The following table gives calculated values of the defect formation energy and density of states near the Fermi level for 19 point defects in crystals that contain cobalt. All calculations were carried out with PBEsol in Quantum ESPRESSO.

\begin{tabular}{lrrrr}
\hline
crystal & crystal structure & defect & defect formation energy (eV) & DOS within 0.4 eV of the Fermi level (states/eV per atom) \\
\hline
Al2CoNi & Pmma & Al-on-Ni antisite, cell of 32 atoms & 1.54 & 0.483 \\
Zn11Co2 & I-43m & Co-on-Zn antisite (site 1 of 3), cell of 26 atoms & 0.82 & 0.490 \\
CoNi2Si6 & Immm & Si-on-Ni antisite, cell of 36 atoms & 3.43 & 0.255 \\
Co2NiS4 & spinel & S-on-Ni antisite, cell of 28 atoms & 3.16 & 0.532 \\
CoSi2 & fluorite & Si interstitial, cell of 25 atoms & 2.88 & 0.214 \\
CoPtSi4 & R-3m & Co-on-Pt antisite, cell of 24 atoms & 0.15 & 0.250 \\
CaCo2As2 & I4/mmm & As-on-Co antisite, cell of 25 atoms & 2.34 & 0.650 \\
CoNiB2 & Amm2 & C interstitial, cell of 25 atoms & 4.29 & 0.435 \\
Co & fcc & N interstitial, cell of 28 atoms & -0.01 & 1.052 \\
NbAlCo2 & P4/mmm & Al vacancy, cell of 31 atoms & 4.01 & 0.924 \\
Co3S4 & Fd-3m & S interstitial, cell of 29 atoms & 3.34 & 0.517 \\
CoNiSi4 & P4/mmm & Ni-on-Co antisite, cell of 24 atoms & 0.42 & 0.171 \\
Al2CoRu & Heusler & Al vacancy, cell of 31 atoms & 4.42 & 0.859 \\
MnFeCo3Ni3 & R-3m & Fe-on-Mn antisite, cell of 32 atoms & -0.27 & 1.054 \\
CoIrSi4 & R-3m & Si-on-Co antisite, cell of 24 atoms & 2.47 & 0.293 \\
CoNi & R-3m & Co-on-Ni antisite, cell of 32 atoms & -0.03 & 1.141 \\
HfCoNiSi2 & C2/m & Ni vacancy, cell of 29 atoms & 1.29 & 0.584 \\
LaCo2B2 & I4/mmm & B vacancy, cell of 24 atoms & 2.49 & 0.580 \\
ZrCo2Si2 & I4/mmm & Co vacancy, cell of 24 atoms & 1.56 & 0.567 \\
\hline
\end{tabular}

- Across these crystals, the defect formation energy did not follow the density of states near the Fermi level in any recognisable way.
- Averaged over the 3 crystals that contain aluminium, the defect formation energy came to 3.32 eV, against 1.77 eV for the remaining crystals.
- The values of the defect formation energy spanned the range between the Fe-on-Mn antisite in MnFeCo3Ni3, with -0.27 eV, and the Al vacancy in Al2CoRu, with 4.42 eV.

The defect energies referred to neutral defects and to atoms exchanged with the pure elements.